### Calculated change in volume per atom and distance to the site's neighbours of point defects in crystals that contain carbon

We calculated the change in volume per atom and distance to the site's neighbours of 15 point defects in crystals that contain carbon with PBE in ABINIT 10.8.3 and list the results below.

```
crystal   crystal structure                                                               defect  change in volume (%)  mean distance to neighbours (Å)
TaNbC2                P-6m2                                                                25% O                −0.481                           2.1849
SiC                wurtzite  N-doped, +1.5% biaxial strain in the (0001) plane, cell of 36 atoms                −0.511                           1.9377
Ti2CN                  R-3m                                                                25% O                 0.442                           2.1998
NbC                  I4/mmm                       25% S, +1.6% biaxial strain in the (001) plane                12.619                           2.4907
HfSiC2               P6_3mc                     25% As, +0.8% biaxial strain in the (0001) plane                11.746                           2.4172
Ba3C               P6_3/mcm                                                             16.7% Zr               −11.384                           2.0827
WMoC2                  Pmm2                                                                25% P                10.227                           2.3293
TiSi5C6                P3m1                                                                20% P                −0.512                           1.8719
Si2SnC3                P3m1                                           Al-doped, cell of 24 atoms                −3.125                           1.9929
C                  I4_1/amd                       6.25% B, −1% biaxial strain in the (001) plane                 1.299                           1.5704
HfTi2CN2               P3m1                       25% Nb, +1% biaxial strain in the (0001) plane                 1.112                           2.2260
Si9GeC2                P3m1                                                             11.1% As                 0.237                           2.4122
SnC             zinc blende                                                                25% N                 1.432                           2.2300
TiC               rock salt                                           Zr-doped, cell of 32 atoms                 1.897                           2.2391
Al2CS                   R3m  P-doped, −3.6% biaxial strain in the (0001) plane, cell of 28 atoms                 0.864                           2.2732
```

Among these crystals, the distance to the site's neighbours is largest for NbC with 25% S (2.4907 Å) and smallest for C with 6.25% B (1.5704 Å). Ordered by distance to the site's neighbours, the crystals fall roughly into the same order of change in volume per atom. TaNbC2 with 25% O is an exception: its distance to the site's neighbours is larger than that of C with 6.25% B (2.1849 Å against 1.5704 Å), yet its change in volume per atom is smaller (−0.481 % against 1.299 %). The same irregularity appears for Si9GeC2 with 11.1% As relative to SnC with 25% N: a larger distance to the site's neighbours of 2.4122 Å, compared with 2.2300 Å, goes with a smaller change in volume per atom of 0.237 %, compared with 1.432 %.